This page collects the maximum atomic spin moment, density of states near the Fermi level and degree of spin polarisation near the Fermi level of 10 crystals that contain manganese, as calculated with RPBE in VASP 6.6.1. The crystal structures were relaxed beforehand with PBE. The column for mean atomic mass is derived from the formula alone and is not a calculated result.

\begin{tabular}{lrrrr}
\hline
crystal & max. spin moment of an atom (μB) & DOS within 0.2 eV of the Fermi level (states/eV per atom) & mean atomic mass (u) & degree of spin polarisation (\%) \\
\hline
MnCrTl2Cl6 (P4/mmm) & 4.445 & 0.09 & 72.84 & 99.12 \\
Cs2MnAuCl6 (P-3m1) & 4.166 & 0.51 & 73.04 & 90.00 \\
MnPdAs (P-62m) & 3.822 & 0.41 & 78.76 & 19.56 \\
MnPt3 (Cu3Au type) & 3.816 & 0.80 & 160.04 & 20.66 \\
MnFeNi4Pd2 (P-4m2) & 3.640 & 0.69 & 69.80 & 47.80 \\
MnFeNi4Pt2 (C2/m) & 3.477 & 0.71 & 91.96 & 43.68 \\
Mn2Fe2Ni5Pt (P4mm) & 3.468 & 0.98 & 71.01 & 47.53 \\
MnFeCo2Ni4 (P-4m2) & 3.249 & 0.91 & 57.93 & 35.75 \\
MnRu3 (Cmmm) & 2.945 & 1.56 & 89.54 & 10.24 \\
MnFe3 (Cmmm) & 2.292 & 1.00 & 55.62 & 46.15 \\
\hline
\end{tabular}

The density of states near the Fermi level ranges from 0.09 states/eV per atom for MnCrTl2Cl6 up to 1.56 states/eV per atom for MnRu3. On the whole, crystals with a higher density of states near the Fermi level have a smaller maximum atomic spin moment, though the trend is not strict. Comparing Cs2MnAuCl6 and MnPdAs shows an exception. The density of states near the Fermi level is higher for Cs2MnAuCl6 (0.51 states/eV per atom) than for MnPdAs (0.41 states/eV per atom). The maximum atomic spin moment, however, is larger for Cs2MnAuCl6 (4.166 μB) than for MnPdAs (3.822 μB).